### Calculated Young's modulus and bulk modulus of crystals that contain aluminium

Below are calculated Young's modulus and bulk modulus for 9 crystals that contain aluminium. The values come from PET-MAD-S 1.6 calculations run in UPET.

```
crystal             Young's modulus (GPa)  bulk modulus (GPa)
Y3Al2InN6 (Cm)                        151              121.11
Al3InAs2N2 (Pm)                       125               94.73
Al2BAsP2 (P3m1)                       149               93.30
Al4GaAs2P3 (Imm2)                     111               73.53
Al2GaIn2As5 (C2)                       86               62.53
MgAl (P4/mmm)                          90               55.73
Al2BiAs (P3m1)                         75               54.24
Al2In3Sb3As2 (R3m)                     64               50.48
LiAl2AgTe4 (I-4)                       42               36.54
```

In the table, LiAl2AgTe4 has the lowest Young's modulus, 42 GPa, and Y3Al2InN6 the highest, 151 GPa. Crystals with a higher Young's modulus tend to have a higher bulk modulus as well. Compare Al2BAsP2 and Al3InAs2N2: Young's modulus 149 GPa and 125 GPa, bulk modulus 93.30 GPa and 94.73 GPa. Despite the higher Young's modulus, Al2BAsP2 has the lower bulk modulus.